### The defect formation energy and maximum shift of a host atom of point defects in crystals that contain lanthanum compared

In the table that follows, each of 15 point defects in crystals that contain lanthanum is listed with its defect formation energy and maximum shift of a host atom, as calculated in UPET with PET-OMAD-S.

| crystal | crystal structure | defect | defect formation energy (eV) | max. shift of a host atom (Å) |
|---|---|---|---|---|
| La2CuPdSb4 | P-4m2 | La-on-Pd antisite, cell of 32 atoms | 0.8 | 0.8 |
| LaB6 | Pm-3m | La interstitial, cell of 29 atoms | 7.3 | 0.6 |
| La4Cu3Bi8 | P-4m2 | Cu vacancy (site 2 of 3), cell of 29 atoms | 0.0 | 0.1 |
| LaRhGe3 | Fmm2 | Ge vacancy (5-fold site), +1.2% biaxial strain in the (110) plane, cell of 24 atoms | 1.7 | 0.1 |
| LaAg2 | cubic Laves | Ag interstitial, cell of 25 atoms | 2.0 | 0.9 |
| LaGa3Cu | I4mm | Ga vacancy (5-fold site), cell of 24 atoms | 1.2 | 0.2 |
| KLaAl8 | C2/m | Al vacancy (site 3 of 4), cell of 29 atoms | 0.6 | 0.4 |
| La4InTe3 | I4/mmm | Te vacancy (site 1 of 2), cell of 31 atoms | 3.4 | 0.2 |
| LaSn3 | Cu3Au type | Sn interstitial, cell of 33 atoms | 1.7 | 0.6 |
| LaCu5 | P6/mmm | Cu interstitial, cell of 37 atoms | 0.7 | 1.4 |
| LaRu4P12 | Im-3 | Xe interstitial, cell of 35 atoms | 10.4 | 1.3 |
| LaScIr4 | F-43m | Ir-on-Sc antisite, cell of 24 atoms | 4.1 | 0.3 |
| Ba2LaTaCu2O8 | P4/mmm | Ba vacancy, cell of 27 atoms | 7.5 | 0.2 |
| LaPt3Si | P4mm | Si vacancy, cell of 29 atoms | 2.7 | 0.1 |
| LaIr3B2 | P6/mmm | B vacancy, cell of 35 atoms | 0.5 | 0.2 |

If we compare the defect formation energy with the maximum shift of a host atom, no clear pattern emerges from these crystals.

The defects are neutral, and their energies refer to atoms exchanged with the pure elements.